Each of the 14 point defects in crystals that contain ruthenium in the table was calculated with PET-MAD-S 1.6 using UPET, and the columns give their defect formation energy and maximum shift of a host atom.

| crystal | crystal structure | defect | defect formation energy (eV) | max. shift of a host atom (Å) |
|---|---|---|---|---|
| RuO2 | rutile | O interstitial, cell of 25 atoms | 5.069 | 0.616 |
| Al3CoRhRu | Amm2 | Al vacancy (next to 6 Al, 2 Co, 2 Rh and 4 Ru), cell of 23 atoms | 4.227 | 0.045 |
| TaRu3 | Cu3Au type | Ru vacancy, cell of 31 atoms | 1.874 | 0.046 |
| Al7AgPt5Ru2 | R3m | Ru vacancy (site 1 of 2), cell of 44 atoms | 1.470 | 0.366 |
| Ru2B3 | P6_3/mmc | H interstitial, cell of 41 atoms | 1.349 | 0.050 |
| Ti5NbRu6 | I4/mmm | Ti-on-Ru antisite (next to 2 Nb and 6 Ti), cell of 24 atoms | 1.322 | 0.031 |
| AlRu | CsCl type | C interstitial, cell of 33 atoms | 1.322 | 0.422 |
| NbAlRu2 | Heusler | Al-on-Ru antisite, cell of 32 atoms | 1.311 | 0.041 |
| LaRuSi | P4/nmm | Si interstitial, cell of 25 atoms | 1.265 | 0.555 |
| PtRu | WC type | Pt vacancy, cell of 35 atoms | 0.963 | 0.090 |
| SrRuBi2 | I4/mmm | Bi vacancy (8-fold site), cell of 31 atoms | 0.884 | 1.165 |
| LaAlRu | Imma | Al-on-Ru antisite, +2.25% biaxial strain in the (001) plane, cell of 24 atoms | 0.421 | 0.284 |
| Al4CuRu | P4/mmm | B interstitial, cell of 25 atoms | −0.069 | 0.213 |
| TiRu | CsCl type | N interstitial, cell of 33 atoms | −0.589 | 0.387 |

The defect formation energy ranges from −0.589 eV for the N interstitial in TiRu to 5.069 eV for the O interstitial in RuO2. If the crystals are sorted by defect formation energy, their maximum shift of a host atom shows no clear pattern. The defect energies refer to atoms exchanged with the pure elements, and the defects themselves are neutral.